### Exercise: effective hole mass and effective electron mass across crystals that contain gallium

Using Quantum ESPRESSO 7.5 with PBE, effective hole mass and effective electron mass were computed for 11 crystals that contain gallium, and these values make up the table below. Keep in mind that the mean atomic mass follows from the formula alone.

```
crystal,structure,hole mass (mₑ),electron mass (mₑ),mean atomic mass (u)
AlGa2In3P6,P31m,0.221,0.11,58.06
Al5GaIn6As2P10,P1,0.215,0.11,56.38
Ga8SbP7,Cm,0.190,0.09,56.02
AlGa7N8,Cm,0.440,0.18,39.19
Sc2AlGa3In2O12,R3,4.856,0.30,37.38
YGaBN3,P3m1,0.616,0.23,35.24
Sc5GaN6,C2/m,0.361,0.25,31.55
Al2GaInSiO8,Cm,2.948,0.37,30.35
Sc2AlGaN4,P-1,0.410,0.41,30.33
Sc3AlGaN5,R3m,0.662,0.40,30.16
Al3GaB2N6,P3m1,0.720,0.41,21.36
```

Among the crystals, 3 contain phosphorus. Their mean effective electron mass is 0.10 mₑ, while that of the others is 0.32 mₑ. As a rule, though not without exceptions, a higher mean atomic mass goes with a smaller effective electron mass in this table. Against the tendency, AlGa2In3P6 combines a higher mean atomic mass than Ga8SbP7 (58.06 u against 56.02 u) with an effective electron mass that is larger (0.11 mₑ against 0.09 mₑ).